The band gap and density of crystals that contain phosphorus

The table below lists the band gap and density of 10 crystals that contain phosphorus. I calculated all values with r2SCAN in the unnamed plane-wave code.

\begin{tabular}{lrrr}
\hline
crystal & structure & band gap (eV) & density (g/cm³) \\
\hline
Cs2AsPH4O8 & Pm & 5.1 & 3.48 \\
BiPO4 & Cmcm & 4.4 & 6.26 \\
PtP2 & Pa-3 & 1.3 & 9.10 \\
Be3P2 & Ia-3 & 1.2 & 2.23 \\
GaInAsP & Pmc2\_1 & 1.0 & 4.99 \\
SrZn2AsP & P4mm & 0.5 & 4.48 \\
YCd4PO4 & P4/mmm & 0.4 & 6.40 \\
Ni3P & P6\_322 & 0.0 & 7.13 \\
ScPS2 & C2/c & 0.0 & 2.92 \\
Ge3Sn3P8 & P-6 & 0.0 & 3.69 \\
\hline
\end{tabular}

The density ranges from 2.23 g/cm³ for Be3P2 to 9.10 g/cm³ for PtP2. In this table I see no clear relation between the band gap and the density.